Mean nearest-neighbour distance, surface energy, ionisation energy and minimum direct gap of films that contain gallium

For 7 films that contain gallium I computed mean nearest-neighbour distance, surface energy, ionisation energy and minimum direct gap at the r2SCAN level in the unnamed code. The table gives the values.

| crystal | crystal structure | film | mean nearest-neighbour distance (Å) | surface energy (J/m²) | ionisation energy (eV) | minimum direct gap (eV) |
|---|---|---|---|---|---|---|
| GaInO3(0001) | R-3 | 14.3 Å | 1.981 | 1.34 | 6.2 | 2.4 |
| GaIn4Sb3As2(010) | Cm | 8.9 Å | 2.642 | 0.44 | 4.9 | 1.1 |
| GaAlSb2(110) | I-42d | 8.7 Å | 2.648 | 0.60 | 4.9 | 1.4 |
| GaInF6(11-20) | R-3 | 7.8 Å | 1.874 | 0.85 | 10.1 | 4.3 |
| Al2GaInN4(100) | I-4 | 6.8 Å | 1.860 | 2.88 | 5.1 | 0.7 |
| GaInSb2(11-20) | R3m | 4.5 Å | 2.661 | 0.39 | 5.1 | 1.6 |
| Ga5As3P2(11-20) | R3m | 3.9 Å | 2.338 | 0.60 | 5.6 | 2.2 |

Of all the crystals, GaInF6(11-20) has the largest minimum direct gap, at 4.3 eV, and Al2GaInN4(100) has the smallest, at 0.7 eV. As a rule, the ionisation energy is higher where the minimum direct gap is larger, though not in every case. This does not hold for GaAlSb2(110) and Al2GaInN4(100). Although GaAlSb2(110) has the larger minimum direct gap (1.4 eV against 0.7 eV), its ionisation energy of 4.9 eV is lower than that of Al2GaInN4(100), 5.1 eV. The 3 crystals that contain antimony have a mean minimum direct gap of 1.4 eV. The others have a mean of 2.4 eV.